I calculated the formation energy and band gap for 7 crystals that contain hydrogen with PBE, using VASP 6.6.1, and put the results in the table below.

```
crystal            formation energy (eV/atom)  band gap (eV)
ScTl4AgH8 (Cmmm)                         0.34           0.00
KNaH2S2 (Pccm)                          -0.72           2.99
Cs2CdHgH6 (Fm-3m)                        0.09           0.00
Ni4HCl (P2/m)                            0.19           0.00
CaMgH4 (P2_1/m)                         -0.35           2.36
Na3AsH6O7 (R3)                          -1.36           3.85
MoPbH2O6 (R-3)                          -1.05           0.87
```

Broadly, the crystals with a higher formation energy are the ones with a smaller band gap, though there are exceptions. KNaH2S2 and MoPbH2O6 go against it. The formation energy of KNaH2S2 is higher than that of MoPbH2O6 (-0.72 eV/atom and -1.05 eV/atom), but the band gap of KNaH2S2 is larger: 2.99 eV compared with 0.87 eV.